The following data cover 6 crystals that contain oxygen. For each crystal they give the bulk modulus, Young's modulus and band gap, calculated with r2SCAN+D4 in VASP.

```
crystal,bulk modulus (GPa),Young's modulus (GPa),band gap (eV)
GaInAg2O4 (P2/m),144.18,106,0.8
Cu2O (Pn-3m),133.08,19,0.8
GaInCu2O4 (P2/m),156.82,134,0.9
CdH2O2 (P-3m1),55.41,69,2.2
MgO (zinc blende),130.68,138,4.4
BeO (zinc blende),223.32,400,7.8
```

In most cases, a higher Young's modulus goes with a larger band gap. GaInAg2O4 runs against this tendency when compared with CdH2O2. Its Young's modulus is higher, with 106 GPa as opposed to 69 GPa. Its band gap, however, is smaller, with 0.8 eV as opposed to 2.2 eV.